For 8 crystals of space group C2/c that contain oxygen, the effective electron mass, volume per atom and minimum direct gap were calculated with r2SCAN+rVV10, using VASP. The values are given in the table below. The values of the mean atomic mass follow directly from the chemical formula and are not calculated results.

```
crystal  electron mass (mₑ)  mean atomic mass (u)  volume per atom (Å³)  minimum direct gap (eV)
Hg2WO4                 0.56                    93                 16.09                     2.07
Hg2MoO4                0.60                    80                 16.08                     1.94
CrHg2O4                0.74                    74                 16.06                     1.16
OsO4                   2.20                    51                 14.65                     3.47
RuO4                   2.36                    33                 14.13                     2.61
FeO4                   1.88                    24                 12.32                     0.82
NaMgBO3                0.47                    18                  9.73                     4.68
LiMgBO3                0.53                    15                  8.85                     5.54
```

The largest volume per atom in the table is found for Hg2WO4 (16.09 Å³), the smallest for LiMgBO3 (8.85 Å³). The order of the crystals by mean atomic mass is identical to their order by volume per atom, without exception.